**Outward shift of the neighbours, density of states near the Fermi level and maximum shift of a host atom for a set of point defects in crystals that contain nitrogen**

For 9 point defects in crystals that contain nitrogen, the outward shift of the neighbours, density of states near the Fermi level and maximum shift of a host atom were calculated with r2SCAN in VASP 6.6.1 and collected in the table below.

| crystal | crystal structure | defect | mean outward shift of neighbours (Å) | DOS within 0.4 eV of the Fermi level (states/eV per atom) | max. shift of a host atom (Å) |
|---|---|---|---|---|---|
| Al4Ga2PN5 | P3m1 | P-on-Al antisite (site 4 of 4), cell of 36 atoms | 0.113 | 0.051 | 0.63 |
| Hf2CN | P4/mmm | N-on-C antisite, cell of 32 atoms | 0.025 | 0.223 | 0.03 |
| TaWMo2N4 | P2/m | W-on-Mo antisite (site 1 of 2), cell of 32 atoms | -0.017 | 0.413 | 0.02 |
| HfTiCN | P4/mmm | Ti vacancy, cell of 31 atoms | 0.120 | 0.213 | 0.15 |
| B4AsN3 | Pmm2 | As vacancy, cell of 31 atoms | -0.135 | 0.075 | 0.49 |
| TaNbCN | P3m1 | N-on-C antisite, cell of 36 atoms | 0.004 | 0.472 | 0.02 |
| Hf3TiN4 | Pm-3m | Ti-on-Hf antisite, cell of 32 atoms | -0.008 | 0.361 | 0.05 |
| Ti3CN2 | P-3m1 | Ti vacancy (next to 6 N), cell of 23 atoms | 0.087 | 0.233 | 0.09 |
| Hf2TiCN2 | P3m1 | N vacancy (next to 6 Hf), cell of 23 atoms | 0.023 | 0.310 | 0.03 |

The 5 crystals that contain carbon had a mean maximum shift of a host atom of 0.06 Å, the others one of 0.30 Å. A larger maximum shift of a host atom tended to go with a lower density of states near the Fermi level in this table. The Ti-on-Hf antisite in Hf3TiN4 and the N-on-C antisite in Hf2CN did not fit this. The maximum shift of a host atom of the Ti-on-Hf antisite in Hf3TiN4 was larger (0.05 Å against 0.03 Å), but its density of states near the Fermi level, 0.361 states/eV per atom, was higher than the 0.223 states/eV per atom of the N-on-C antisite in Hf2CN.